Crystals that contain oxygen, calculated band gaps

The table lists band gaps for 15 crystals that contain oxygen, calculated with PBE in VASP. The crystal structures were relaxed beforehand with r2SCAN. The mean atomic mass follows directly from the composition and was not calculated.

```
crystal            mean atomic mass (u)  band gap (eV)
HfIn2CdO6 (P-6m2)                 61.65            0.0
InCu3O2 (Cmme)                    56.24            0.0
In2O3 (P-3m1)                     55.53            0.8
HfNb3O8 (Cmmm)                    48.77            0.0
CaWO4 (I4_1/a)                    47.99            4.0
ZrSO (P4/nmm)                     46.43            0.8
Zr2HfTiO8 (I-4)                   44.73            3.4
HfZn4SiO8 (I-4)                   42.58            2.5
LuScTi2O7 (C2/c)                  38.88            3.6
Nb2O5 (Pbam)                      37.97            2.6
GeO2 (Pbcn)                       34.88            2.0
LiNb2O5 (Cmmm)                    34.09            0.0
ScAsO4 (I-4)                      30.65            4.8
ZrSiO4 (I4_1/amd)                 30.55            4.7
Sc2AsPO8 (I-4m2)                  26.98            4.3
```

- Crystals with a larger band gap mostly have a lower mean atomic mass.
- An exception: CaWO4 has a larger band gap than LiNb2O5 (4.0 eV against 0.0 eV), while its mean atomic mass is higher (47.99 u against 34.09 u).
- Averaged over the 3 crystals that contain scandium, the band gap is 4.2 eV. The remaining crystals average 1.7 eV.